Quantum ESPRESSO was used with PBEsol to calculate the change in volume per atom and distance to the site's neighbours of the 10 point defects in crystals that contain zirconium tabulated below.

```
crystal,crystal structure,defect,change in volume (%),mean distance to neighbours (Å)
Zr3Hf,P6_3/mmc,8.33% Na,0.274,3.17
Zr2V3Fe,R-3m,12.5% Sc,-0.216,3.00
ZrTi3Si4,Pm,12.5% Al,1.593,2.65
Ba3Zr2O7,I4/mmm,7.14% Cl,3.649,2.52
ZrVCoSi2,I-4m2,10% Ge,0.614,2.39
ZrHf4N5,I4/mmm,10% O,-0.070,2.27
ZrTaN2,P-6m2,"Hf-doped, cell of 36 atoms",-0.160,2.25
Zr2N,P4_2/mnm,"Hf-doped, cell of 24 atoms",-0.263,2.22
ZrN,rock salt,12.5% V,-2.873,2.22
ZrHfO4,I4_1/a,12.5% N,2.568,2.14
```

Of the crystals listed, ZrHfO4 with 12.5% N has the smallest distance to the site's neighbours (2.14 Å) and Zr3Hf with 8.33% Na the largest (3.17 Å). Sorting by change in volume per atom does not bring the values of distance to the site's neighbours into any recognisable order. The mean distance to the site's neighbours is 2.24 Å for the 4 crystals that contain nitrogen and 2.65 Å for those that do not.